8 germanium vacancies in crystals that contain germanium, each with its defect formation energy, maximum shift of a host atom and outward shift of the neighbours. The numbers come from my PET-MAD-S 1.6 calculations in UPET 0.3.1.

```
crystal   crystal structure                                       defect  defect formation energy (eV)  max. shift of a host atom (Å)  mean outward shift of neighbours (Å)
Si7Ge                 P-43m                 Ge vacancy, cell of 31 atoms                           4.1                           0.24                                  -0.2
TiReGe                P-62m   Ge vacancy (6-fold site), cell of 26 atoms                           2.8                           0.27                                  -0.1
Ge2SnTe3                 Cm   Ge vacancy (site 2 of 2), cell of 23 atoms                          -0.1                           0.27                                   0.1
SiGe6Sn                P3m1   Ge vacancy (site 2 of 6), cell of 31 atoms                           2.7                           0.31                                  -0.3
SiGe7                  P3m1   Ge vacancy (site 1 of 7), cell of 31 atoms                           2.8                           0.35                                  -0.3
SiGe9                   R3m   Ge vacancy (site 5 of 9), cell of 29 atoms                           2.6                           0.40                                  -0.3
SiGe11                   Cm  Ge vacancy (site 3 of 11), cell of 23 atoms                           3.1                           0.40                                  -0.2
SiGe3                    Cm   Ge vacancy (site 3 of 9), cell of 35 atoms                           3.2                           0.59                                  -0.3
```

The defect formation energy is highest for the Ge vacancy in Si7Ge, with 4.1 eV, and lowest for the Ge vacancy in Ge2SnTe3, with -0.1 eV. The defect formation energy does not track the outward shift of the neighbours here, as far as I can see.